### Calculated density of states near the Fermi level, volume per atom and density for crystals that contain copper

For this report, 8 crystals that contain copper were studied. Their density of states near the Fermi level, volume per atom and density, as calculated with r2SCAN+D3(BJ) in VASP, are shown in the table. The mean atomic mass in the table is not a result of the calculations. It follows directly from the formula of each crystal.

```
crystal             DOS within 0.2 eV of the Fermi level (states/eV per atom)  volume per atom (Å³)  mean atomic mass (u)  density (g/cm³)
CuO2 (rutile)                                                           0.656                 9.257                    32            5.713
Cu2O3 (Pn-3m)                                                           0.836                 9.926                    35            5.858
Cu2GeSnO6 (Pmm2)                                                        0.452                11.869                    41            5.798
CdCu2SnO4 (I4mm)                                                        0.378                12.402                    53            7.067
CuAg2Sn (Pm)                                                            0.250                16.937                    99            9.755
BeCu3Te4 (P-43m)                                                        0.568                23.831                    89            6.185
La2Cu2SnPb (P-6m2)                                                      0.257                24.997                   122            8.091
Cu2SeI2 (Pmmm)                                                          0.926                30.366                    92            5.030
```

Looking at the density of states near the Fermi level, the two ends of the range are Cu2SeI2 with 0.926 states/eV per atom and CuAg2Sn with 0.250 states/eV per atom. On the whole, the density tends to be lower where the density of states near the Fermi level is higher. Cu2O3 departs from this tendency: its density of states near the Fermi level is higher than that of CuO2 (0.836 states/eV per atom against 0.656 states/eV per atom), yet its density is higher (5.858 g/cm³ against 5.713 g/cm³). Taking only the 4 crystals that contain tin, the mean density of states near the Fermi level comes out as 0.334 states/eV per atom, compared with 0.746 states/eV per atom for the remaining ones.